The table below lists the shear modulus, maximum zone-centre phonon frequency without LO shift, elastic constant C13 and elastic constant C12 of 9 crystals that contain lanthanum, all calculated with MACE-MPA-0 in MACE 0.3.16.

```
crystal    structure  shear modulus (GPa)  max. phonon at Γ, no LO shift (cm⁻¹)  C13 (GPa)  C12 (GPa)
La2CoO4       I4/mmm                 55.8                                 542.4      106.5         68
La2Al8Mo      P4/mmm                 49.6                                 314.9       44.0         23
La5YO9            R3                 29.9                                 488.4       73.9        117
La2Al8Fe      P4/mmm                 59.1                                 350.2       35.5         35
La2O3          P-3m1                 33.4                                 407.5       71.6        111
LiLaTi2O6     P4/mmm                 87.0                                 791.7      133.2        101
LaTiPb      P6_3/mmc                 28.9                                 185.4       31.3         62
BaLaBi        I4/mmm                 15.1                                  84.0       17.2         17
LaTi2TaO8      I-4m2                 25.2                                 860.1      124.1         65
```

Looking at maximum zone-centre phonon frequency without LO shift alone, LaTi2TaO8 leads with 860.1 cm⁻¹, and BaLaBi trails with 84.0 cm⁻¹. Where the maximum zone-centre phonon frequency without LO shift is higher, the elastic constant C13 is mostly higher too. The tendency has exceptions, among them La2Al8Fe and La2Al8Mo. Although the maximum zone-centre phonon frequency without LO shift of La2Al8Fe is higher, at 350.2 cm⁻¹ against 314.9 cm⁻¹, its elastic constant C13 is lower: 35.5 GPa against 44.0 GPa. On average, the maximum zone-centre phonon frequency without LO shift comes to 618.0 cm⁻¹ for the 5 crystals that contain oxygen, and to 233.6 cm⁻¹ for the rest.